The following table holds results for 11 films that contain oxygen, namely their surface energy, minimum direct gap, mean nearest-neighbour distance and electron affinity. These were computed with PBEsol in Quantum ESPRESSO.

| crystal | crystal structure | film | surface energy (J/m²) | minimum direct gap (eV) | mean nearest-neighbour distance (Å) | electron affinity (eV) |
|---|---|---|---|---|---|---|
| SnO2(0001) | P3_221 | 10.4 Å | 0.6 | 1.8 | 1.945 | 5.595 |
| Ta2O5(001) | C2/c | 5.4 Å | 1.7 | 2.7 | 1.832 | 4.860 |
| Ga2O3(100) | C2/m | 6.0 Å | 0.6 | 2.3 | 1.868 | 4.854 |
| SiO2(0001) | P3_121 | 16.4 Å | 2.4 | 3.9 | 1.605 | 4.559 |
| ZrSi3O8(010) | Cmmm | 9.5 Å | 1.1 | 2.3 | 1.775 | 4.416 |
| TaNbO5(010) | P2_1/m | 7.7 Å | 0.7 | 2.9 | 1.868 | 4.090 |
| AlGaO3(110) | C2/m | 11.6 Å | 2.1 | 2.0 | 1.779 | 3.939 |
| ZrHfO4(100) | I-4m2 | 4.0 Å | 0.9 | 4.8 | 1.995 | 2.833 |
| LaBO3(010) | Pnma | 10.2 Å | 1.3 | 3.7 | 1.571 | 2.647 |
| ZrO2(100) | P4_2/nmc | 7.2 Å | 1.1 | 3.5 | 2.008 | 2.457 |
| RbAuO(110) | I4/mmm | 14.0 Å | 0.2 | 1.5 | 2.278 | 1.835 |

Across most of the table, the crystals with a higher surface energy are the ones with a smaller mean nearest-neighbour distance. One exception is ZrO2(100) compared with Ga2O3(100): its surface energy is higher, 1.1 J/m² against 0.6 J/m², but its mean nearest-neighbour distance of 2.008 Å is larger than the 1.868 Å of Ga2O3(100). At 2.4 J/m², the surface energy of SiO2(0001) is the highest in this set, while RbAuO(110) has the lowest surface energy, 0.2 J/m².